The following table gives the calculated mean nearest-neighbour distance, density of states near the Fermi level and formation energy of 9 crystals of space group Immm. The calculations were carried out with PBEsol in Quantum ESPRESSO 7.5.

```
crystal   mean nearest-neighbour distance (Å)  DOS within 0.2 eV of the Fermi level (states/eV per atom)  formation energy (eV/atom)
Hf3C2N                                 2.2806                                                      0.177                      -1.395
Zr2Hf3N5                               2.2377                                                      0.288                      -1.966
ZrTi4N5                                2.1086                                                      0.393                      -1.920
NiCu2                                  2.4758                                                      0.568                       0.021
HfV4N5                                 2.0283                                                      0.663                      -1.307
VPt2                                   2.6702                                                      0.680                      -0.576
ZrV2N3                                 2.0553                                                      0.714                      -1.365
VPd2                                   2.6634                                                      0.818                      -0.306
VNi2                                   2.4874                                                      0.848                      -0.260
```

Among the crystals listed, NiCu2 has the highest formation energy, at 0.021 eV/atom, whereas the lowest formation energy, -1.966 eV/atom, belongs to Zr2Hf3N5. The density of states near the Fermi level and the formation energy are broadly related in the same sense, a higher density of states near the Fermi level usually going with a higher formation energy.

Comparison of ZrV2N3 with NiCu2 shows a departure from this pattern. The density of states near the Fermi level of ZrV2N3 is higher (0.714 states/eV per atom compared with 0.568 states/eV per atom), whereas its formation energy is lower (-1.365 eV/atom compared with 0.021 eV/atom). In the series VNi2 -0.260 eV/atom, VPd2 -0.306 eV/atom, VPt2 -0.576 eV/atom, in which a single element is replaced by the next one down its group, the formation energy falls at each step. When the 5 crystals that contain nitrogen are taken separately, their formation energies average -1.591 eV/atom. The other crystals average -0.280 eV/atom.